**Computed density, bulk modulus and Debye temperature of selected crystals of space group P3m1**

This table contains calculated values of density, bulk modulus and Debye temperature for 16 crystals of space group P3m1. All calculations were done in the unnamed code using PBEsol.

| crystal | density (g/cm³) | bulk modulus (GPa) | elastic Debye temperature (K) |
|---|---|---|---|
| Hf2TiCN2 | 11.181 | 265 | 597.6 |
| Al5GaP3N3 | 3.151 | 117 | 577.0 |
| HfMnN2 | 10.137 | 266 | 461.3 |
| Ta3NbC2 | 13.363 | 262 | 440.5 |
| TaMoN | 12.725 | 283 | 407.8 |
| Y3Sc2InP6 | 4.449 | 94 | 407.8 |
| Ga3As2P | 4.957 | 74 | 362.2 |
| Zn5CdO6 | 5.968 | 135 | 345.4 |
| Cu3AgPt2 | 14.008 | 196 | 315.8 |
| ZrHfAsC | 9.378 | 168 | 303.7 |
| ZrNbSi | 6.235 | 128 | 296.1 |
| ZnCdO2 | 6.308 | 117 | 272.7 |
| ScAgS2 | 4.491 | 80 | 271.6 |
| GaIn2Sb3 | 5.642 | 45 | 208.3 |
| AlAgTe2 | 6.200 | 58 | 185.2 |
| ZnCd5Te4Se2 | 5.777 | 45 | 172.3 |

The density ranges from 3.151 g/cm³ for Al5GaP3N3 to 14.008 g/cm³ for Cu3AgPt2. Crystals with a higher density mostly also have a higher bulk modulus. One exception is ZnCd5Te4Se2. Its density is higher than that of Al5GaP3N3 (5.777 g/cm³ against 3.151 g/cm³), but its bulk modulus, 45 GPa, is lower than that of Al5GaP3N3, 117 GPa. Of the crystals in the table, 3 contain phosphorus. Their mean density is 4.186 g/cm³, while that of the others is 8.570 g/cm³.